**Results for films with (110) faces: electron affinity and ionisation energy**

For 7 films with (110) faces, the electron affinity and ionisation energy were calculated with r2SCAN, using the unnamed code. The values are collected below. The crystal structures were relaxed beforehand with PBEsol, a different method from the one used for these values.

| crystal | crystal structure | film | electron affinity (eV) | ionisation energy (eV) |
|---|---|---|---|---|
| Ca3CdO4(110) | P4/mmm | 11.9 Å | 1.9 | 4.26 |
| ScNiSb(110) | half-Heusler | 10.7 Å | 3.8 | 3.86 |
| Ga3Sb2As(110) | Cmc2_1 | 12.4 Å | 3.8 | 4.90 |
| PbSe(110) | rock salt | 17.5 Å | 3.8 | 4.76 |
| AlGaInAs3(110) | C222_1 | 5.5 Å | 4.1 | 4.32 |
| PtSnTe4(110) | Imma | 11.4 Å | 4.8 | 4.98 |
| Ga2AsP(110) | I-42d | 5.9 Å | 4.9 | 5.39 |

No crystal here has an ionisation energy above that of Ga2AsP(110), which is 5.39 eV, and none has one below that of ScNiSb(110), which is 3.86 eV. As a tendency, the crystals with the higher ionisation energies are also those with the larger electron affinities, with some exceptions.

Compare Ga3Sb2As(110) and AlGaInAs3(110): the ionisation energy is 4.90 eV for Ga3Sb2As(110) and 4.32 eV for AlGaInAs3(110), while the electron affinity is 3.8 eV and 4.1 eV. So here the higher ionisation energy goes with the smaller electron affinity. Ca3CdO4(110) and AlGaInAs3(110) have nearly the same ionisation energy, 4.26 eV and 4.32 eV, yet their electron affinities clearly differ: 1.9 eV and 4.1 eV.